For 6 crystals of space group R3m, I calculated minimum direct gap, effective electron mass and lattice parameter a with WC in Quantum ESPRESSO 7.5, and the table collects them.

```
crystal  minimum direct gap (eV)  electron mass (mₑ)  a (Å)
KNbO3                      2.992                0.65  5.661
AgNO3                      2.088                0.80  5.052
BaSrIN                     1.498                0.53  4.044
BaTiO3                     2.618                0.97  5.653
SrTiO3                     2.336                0.61  5.512
AgPO3                      1.363                0.42  5.468
```

There is a tendency for minimum direct gap and effective electron mass to rise together: where the minimum direct gap is larger, the effective electron mass is usually larger too. Compare KNbO3 with AgNO3: KNbO3 has the larger minimum direct gap, 2.992 eV against 2.088 eV, while its effective electron mass of 0.65 mₑ is smaller than the 0.80 mₑ of AgNO3. For AgPO3 the effective electron mass is 0.42 mₑ, the smallest in the set, whereas BaTiO3 reaches 0.97 mₑ, the largest.